Table of Poisson's ratio, elastic constant C13 and longitudinal speed of sound for crystals of space group P6_3/mmc

Listed are 7 crystals of space group P6_3/mmc with their Poisson's ratio, elastic constant C13 and longitudinal speed of sound, all calculated with PBEsol as implemented in VASP.

```
crystal  Poisson's ratio  C13 (GPa)  longitudinal speed of sound (km/s)
ZrBeSi              0.17         81                                7.89
BaNa2               0.23          4                                2.71
BaAgBi              0.24         21                                3.04
Nb2AlN              0.26        144                                7.30
CsHgSb              0.27          8                                2.51
Nb2SiAs             0.28        135                                6.29
ScAlO3              0.28        148                                9.48
```

Among these crystals, the highest elastic constant C13 belongs to ScAlO3 and the lowest elastic constant C13 to BaNa2. As a rule, though not strictly, elastic constants C13 and longitudinal speeds of sound rise together in this table. Compare Nb2AlN with ZrBeSi: the elastic constant C13 is 144 GPa against 81 GPa, while the longitudinal speed of sound is 7.30 km/s against 7.89 km/s, so the longitudinal speed of sound of Nb2AlN is lower despite its higher elastic constant C13.